## Results for oxygen interstitials: gap between filled and empty levels and maximum shift of a host atom

This table collects our GFN1-xTB results for the gap between filled and empty levels and maximum shift of a host atom of 11 oxygen interstitials. We run all calculations in tblite.

```
crystal   crystal structure                                                                      defect  gap between filled and empty levels (eV)  max. shift of a host atom (Å)
WSe2               P6_3/mmc                                            O interstitial, cell of 25 atoms                                      0.86                            0.1
W2Se3S                 P3m1                                            O interstitial, cell of 25 atoms                                      0.95                            0.1
C                      Fmmm                                            O interstitial, cell of 49 atoms                                      0.06                            0.2
WS2                P6_3/mmc    O interstitial, +2% biaxial strain in the (0001) plane, cell of 25 atoms                                      0.98                            0.4
SiC                  P6_3mc  O interstitial, +4.5% biaxial strain in the (0001) plane, cell of 33 atoms                                      2.03                            0.5
Ge                 P6_3/mmc  O interstitial, +1.5% biaxial strain in the (0001) plane, cell of 37 atoms                                      0.04                            0.5
Si5PbC6                P3m1                                            O interstitial, cell of 37 atoms                                      1.80                            0.6
W3MoSe8                Pmm2                                            O interstitial, cell of 25 atoms                                      0.35                            0.6
BP                    P-6m2                                            O interstitial, cell of 37 atoms                                      0.08                            0.7
W2MoS6                   Cm                                            O interstitial, cell of 28 atoms                                      1.15                            0.8
WMoSe2S2               P3m1                                            O interstitial, cell of 37 atoms                                      0.15                            1.4
```

The 3 crystals that contain molybdenum have a mean maximum shift of a host atom of 0.9 Å, the others one of 0.4 Å. In this table, maximum shift of a host atom and gap between filled and empty levels show no clear relation.